Listed below are 9 crystals that contain ruthenium together with their density of states near the Fermi level, net spin moment per atom and mean nearest-neighbour distance. Each value is the result of a PBE calculation performed in VASP.

```
crystal     structure  DOS within 0.2 eV of the Fermi level (states/eV per atom)  net moment per atom (μB)  mean nearest-neighbour distance (Å)
AlRuBi2O6          R3                                                       0.46                      0.10                               2.0408
AlCoRuSn         P4mm                                                       0.35                      0.10                               2.6249
TaRuC2         P4/mmm                                                       0.71                      0.11                               2.1988
TaRuO4           Cmmm                                                       0.55                      0.16                               2.0109
TiCoRuW          P4mm                                                       0.75                      0.20                               2.5837
SrCaHfRuO6      F-43m                                                       0.26                      0.20                               2.1570
BaLaRu2O6       Fm-3m                                                       0.58                      0.31                               2.1716
Co3Ru            C2/m                                                       1.67                      1.04                               2.5049
CoRu             Cmme                                                       1.54                      1.15                               2.4840
```

There is a general tendency for the density of states near the Fermi level to be higher in crystals with a larger net spin moment per atom. The tendency does not hold for SrCaHfRuO6 and TaRuC2: with 0.20 μB the net spin moment per atom of SrCaHfRuO6 is larger than the 0.11 μB of TaRuC2, while the density of states near the Fermi level of SrCaHfRuO6, 0.26 states/eV per atom, is lower than that of TaRuC2, 0.71 states/eV per atom. The mean net spin moment per atom is 0.62 μB for the 4 crystals that contain cobalt and 0.18 μB for all other crystals in the table.